Calculated density and volume per atom for crystals with the fcc structure

The table lists the density and volume per atom of 9 crystals with the fcc structure, calculated with MEAM in LAMMPS.

| crystal | density (g/cm³) | volume per atom (Å³) |
|---|---|---|
| Ni | 8.93 | 10.916 |
| Co | 8.85 | 11.058 |
| Rh | 12.46 | 13.718 |
| Mo | 10.14 | 15.717 |
| Ag | 10.60 | 16.891 |
| Nb | 8.54 | 18.074 |
| Zr | 6.51 | 23.283 |
| Y | 4.41 | 33.501 |
| Ca | 1.53 | 43.447 |

In most pairs, the crystal with the higher density has the smaller volume per atom. Ag and Co run against this tendency: Ag has the higher density (10.60 g/cm³ against 8.85 g/cm³), yet its volume per atom is larger, 16.891 Å³ against 11.058 Å³. The higher density of Ag comes from heavier atoms. Its mean atomic mass is 108 u, compared with 59 u for Co. This more than compensates for its larger volume per atom, because density is mass over volume per atom. The largest volume per atom in the table belongs to Ca, at 43.447 Å³, and the smallest to Ni, at 10.916 Å³.